## Minimum direct gap, elastic constant C44 and shear modulus across a set of crystals of three elements

We calculated the minimum direct gap, elastic constant C44 and shear modulus of 10 crystals of three elements with HSE06, using the unnamed code. The results are shown in the table below.

```
crystal   structure  minimum direct gap (eV)  C44 (GPa)  shear modulus (GPa)
CdSnO3          R3c                      2.5         81                 81.6
ZnAl2Te4      P-42m                      2.4         28                 22.3
SrNiF6         R-3m                      4.1         29                 21.4
GaIn4N5        R-3m                      1.4        104                100.2
CaAl2Te4      P-42m                      2.2          2                  6.0
YCuO2          R-3m                      4.0         16                 39.0
ScAgO2         R-3m                      4.2         13                 41.8
MgCdTe2       P-4m2                      2.3         19                 14.1
Ti2N2O       I4/mmm                      2.1         32                 52.8
ScSiO          R-3m                      1.5         86                 73.9
```

The shear modulus spans a range from 6.0 GPa for CaAl2Te4 up to 100.2 GPa for GaIn4N5. These are the lowest and highest values in the table. The elastic constant C44 and the shear modulus tend to go together here. In most cases, a crystal whose elastic constant C44 is higher also has a shear modulus that is higher, although there can be exceptions.

SrNiF6 does not follow this pattern. Its elastic constant C44 of 29 GPa is higher than the 13 GPa of ScAgO2, yet its shear modulus, 21.4 GPa, is lower than that of ScAgO2 (41.8 GPa). The 3 crystals that contain tellurium have a mean shear modulus of 14.1 GPa, while the rest have a mean of 58.7 GPa.